We calculated the minimum direct gaps of 9 crystals that contain hafnium with HSE06, using VASP 6.6.1. The table shows the results. All structures used here had first been relaxed with r2SCAN. The mean atomic mass was not calculated with the method above. It follows from the chemical formula.

| crystal | structure | mean atomic mass (u) | minimum direct gap (eV) |
|---|---|---|---|
| CaHfAl2O6 | R32 | 36.9 | 5.5 |
| ZrHfTi2O8 | Cm | 41.1 | 4.5 |
| LiLaHfTiO6 | F-43m | 46.8 | 3.9 |
| ZrHfO4 | R-3m | 55.6 | 5.3 |
| ZrHf3O8 | Pmmm | 62.9 | 5.1 |
| Ba3HfGeO7 | I4mm | 64.6 | 4.3 |
| HfBeAg2S4 | I-42m | 66.4 | 3.0 |
| LaHfNO2 | I2_12_12_1 | 72.7 | 3.9 |
| Hf3N4 | C2/m | 84.5 | 1.9 |

Among these crystals, the minimum direct gap is largest for CaHfAl2O6 (5.5 eV) and smallest for Hf3N4 (1.9 eV). As a tendency, the mean atomic mass decreases as the minimum direct gap increases, so crystals with a larger minimum direct gap mostly show a lower mean atomic mass. Compared with ZrHfTi2O8, ZrHfO4 has a larger minimum direct gap (5.3 eV against 4.5 eV) but a higher mean atomic mass (55.6 u against 41.1 u), which runs against the trend. For the 3 crystals that contain zirconium, the mean minimum direct gap comes to 5.0 eV. The remaining crystals have a mean of 3.8 eV.